The following table contains calculated minimum direct gap and refractive index at 193 nm for 10 crystals of two elements. The calculations were done with r2SCAN+rVV10 in VASP. The mean atomic mass in the table is not a result of the calculations but follows directly from the chemical formula.

\begin{tabular}{lrrr}
\hline
crystal & mean atomic mass (u) & minimum direct gap (eV) & refractive index at 193 nm \\
\hline
Mg2C3 (Pnnm) & 16.9 & 2.96 & 1.22 \\
Se2C (Cmce) & 56.7 & 2.25 & 1.35 \\
AuCl3 (P2\_1/c) & 75.8 & 1.49 & 1.78 \\
CO2 (Cmce) & 14.7 & 7.77 & 1.81 \\
WSe2 (P6\_3/mmc) & 113.9 & 1.61 & 1.81 \\
PbO (Pbcm) & 111.6 & 2.66 & 1.95 \\
Te2C (Cmce) & 89.1 & 0.95 & 2.08 \\
ZrS2 (CdI2 type) & 51.8 & 1.81 & 2.12 \\
GeH4 (P2\_12\_12\_1) & 15.3 & 6.34 & 2.42 \\
HfS2 (P6\_3/mmc) & 80.9 & 1.22 & 2.53 \\
\hline
\end{tabular}

I obtain the highest refractive index at 193 nm for HfS2, with 2.53, and the lowest for Mg2C3, with 1.22. I could not identify a clear trend linking the refractive indices at 193 nm to the minimum direct gaps in this set. The mean refractive index at 193 nm is 1.61 among the 4 crystals that contain carbon and 2.10 among the others.